### Table of minimum direct gap, formation energy and density for crystals that contain titanium

The table below lists the minimum direct gap, formation energy and density of 8 crystals that contain titanium, all calculated with r2SCAN in the unnamed plane-wave code.

| crystal | structure | minimum direct gap (eV) | formation energy (eV/atom) | density (g/cm³) |
|---|---|---|---|---|
| MgTiN2 | P3m1 | 2.1 | -1.41 | 3.82 |
| Zr2HfTiS8 | P-4m2 | 0.6 | -1.46 | 4.58 |
| ZrTiSn2O6 | Pmm2 | 1.8 | -2.52 | 5.68 |
| TiWO4 | P-42_1m | 0.6 | -2.64 | 7.52 |
| SrTi2PbO6 | I-42m | 2.4 | -2.99 | 6.70 |
| TiSi3O8 | P-4m2 | 4.8 | -3.03 | 1.94 |
| NaLaTi2O6 | Cmmm | 2.4 | -3.31 | 5.05 |
| Zr2TiO6 | P-3m1 | 2.4 | -3.46 | 5.79 |

The highest formation energy belongs to MgTiN2 (-1.41 eV/atom). The lowest formation energy belongs to Zr2TiO6 (-3.46 eV/atom). The minimum direct gap and the formation energy mostly move in opposite directions here.

MgTiN2 and TiWO4 go against this. Although MgTiN2 has the larger minimum direct gap of the two, 2.1 eV against 0.6 eV, its formation energy is higher, -1.41 eV/atom against -2.64 eV/atom. A similar exception appears for TiSi3O8 and Zr2TiO6. Here the minimum direct gap of TiSi3O8 is larger, 4.8 eV against 2.4 eV for Zr2TiO6, but the formation energy of TiSi3O8 is higher: -3.03 eV/atom compared with -3.46 eV/atom.